The table below lists the outward shift of the neighbours and density of states near the Fermi level of 13 point defects in crystals that contain tellurium, all calculated with r2SCAN in the unnamed plane-wave code.

```
crystal     crystal structure                                                       defect  mean outward shift of neighbours (Å)  DOS within 0.4 eV of the Fermi level (states/eV per atom)
ScInTe2                   R3m                                 In vacancy, cell of 27 atoms                                 0.001                                                       0.15
Re3MoTe4S4                R3m           Mo-on-Te antisite (next to 3 Re), cell of 48 atoms                                 0.034                                                       0.26
Pt3Te4Se2                  Cm                   Se vacancy (site 2 of 2), cell of 26 atoms                                 0.103                                                       0.30
TlCu2Te2               I4/mmm                          Tl-on-Cu antisite, cell of 25 atoms                                 0.196                                                       0.36
Y8SbAs3Te4               R-3m                          Sb-on-As antisite, cell of 32 atoms                                 0.120                                                       0.37
In4Te3                   R-3m                   Te vacancy (site 2 of 2), cell of 27 atoms                                 0.013                                                       0.38
Re3SnTe4S4                R3m  Sn-on-Te antisite (next to 2 Re and 1 Sn), cell of 24 atoms                                 0.018                                                       0.40
NbWTe4                      –   Te vacancy (next to 1 Nb and 2 W), sheet, cell of 35 atoms                                -0.304                                                       0.43
PdTe2               CdI2 type                                 Pd vacancy, cell of 26 atoms                                 0.264                                                       0.45
SnTe2                   Fd-3m                                 Sn vacancy, cell of 23 atoms                                -0.389                                                       0.45
La2BiTe              I4_1/amd                          Bi-on-Te antisite, cell of 32 atoms                                -0.013                                                       0.46
Sb3Te2                   R-3m                   Sb vacancy (6-fold site), cell of 64 atoms                                -0.070                                                       0.55
CoTe2                    Pnnm                                 Te vacancy, cell of 23 atoms                                 0.233                                                       0.65
```

The density of states near the Fermi level ranges from 0.15 states/eV per atom for the In vacancy in ScInTe2 up to 0.65 states/eV per atom for the Te vacancy in CoTe2. The density of states near the Fermi level and the outward shift of the neighbours do not appear to be related in any clear way here.